Films with (10-10) faces: work function and density of states near the Fermi level

Listed here are 18 films with (10-10) faces with their work function and density of states near the Fermi level, calculated at the PBE level using VASP 6.6.1. The geometry of each crystal comes from a prior relaxation with PBEsol.

```
crystal          crystal structure                     film  work function (eV)  DOS within 0.2 eV of the Fermi level (states/eV per atom)
Mg3NiO4(10-10)                   –  12 Å, Ni at the surface               5.506                                                       0.28
Pd(10-10)                      hcp                   11.8 Å               5.192                                                       2.08
IrRu(10-10)                  P-3m1                    9.4 Å               5.151                                                       1.33
CoNiSi4(10-10)                R-3m                    6.5 Å               4.837                                                       0.51
PtTe2(10-10)             CdI2 type                   14.0 Å               4.789                                                       0.40
Fe3TeSe2(10-10)                  –  10 Å, Te at the surface               4.551                                                       1.11
ZrTa2C3(10-10)               P-3m1                    8.3 Å               4.443                                                       0.34
CrTe(10-10)              NiAs type                    7.0 Å               4.422                                                       0.45
Al3CoNi2(10-10)              P-3m1                   14.0 Å               4.404                                                       0.62
TaN(10-10)                   P-62m                    7.5 Å               4.292                                                       0.37
Al2Cu(10-10)             CdI2 type                    4.9 Å               4.288                                                       0.47
In3Ni2(10-10)                P-3m1                    7.5 Å               4.284                                                       0.49
CdNiSn2(10-10)               P-3m1                   14.6 Å               4.217                                                       0.46
CoCu3Sn4(10-10)              P-3m1                   10.4 Å               4.208                                                       0.57
Hf2S(10-10)               P6_3/mmc                   11.6 Å               3.903                                                       0.71
NbN(10-10)               NiAs type                   10.2 Å               3.679                                                       0.50
V2C(10-10)               CdI2 type                   12.4 Å               3.240                                                       0.78
Li5Mg(10-10)                 P-62m                   13.7 Å               2.966                                                       0.55
```

The work function ranges from 2.966 eV for Li5Mg(10-10) to 5.506 eV for Mg3NiO4(10-10). The work function does not follow the density of states near the Fermi level in any evident way here.